For 8 crystals of space group P6_3mc, the band gap, mean nearest-neighbour distance, maximum zone-centre phonon frequency without LO shift and minimum optical phonon frequency were calculated with PBE in Quantum ESPRESSO 7.5, and the table gathers the results.

```
crystal   band gap (eV)  mean nearest-neighbour distance (Å)  max. phonon at Γ, no LO shift (cm⁻¹)  min. optical phonon at Γ (cm⁻¹)
H4NF               5.94                                1.159                                  3125                             62.3
PH4F               5.41                                1.497                                  2173                             32.5
TiSi2C3            1.14                                1.921                                   844                             58.0
ZrSi2C3            0.66                                1.947                                   846                            −38.9
TaSiC2             0.00                                1.969                                   712                             56.5
HfC                0.80                                2.161                                   650                             70.6
NbMoCN             0.00                                2.193                                   664                            132.3
BaIn2SbP           0.40                                2.904                                   223                             27.3
```

As a rule, though not without exceptions, the mean nearest-neighbour distance is smaller where the band gap is larger. BaIn2SbP and TaSiC2 do not fit the pattern. The band gap of BaIn2SbP, 0.40 eV, is larger than that of TaSiC2, 0.00 eV, but its mean nearest-neighbour distance is larger: 2.904 Å versus 1.969 Å. Those that contain carbon, 5 in all, reach a mean band gap of 0.52 eV, while the remaining crystals average 3.92 eV. Where the table lists a frequency below zero, the frequency is in fact imaginary. The structure in this form is therefore not stable.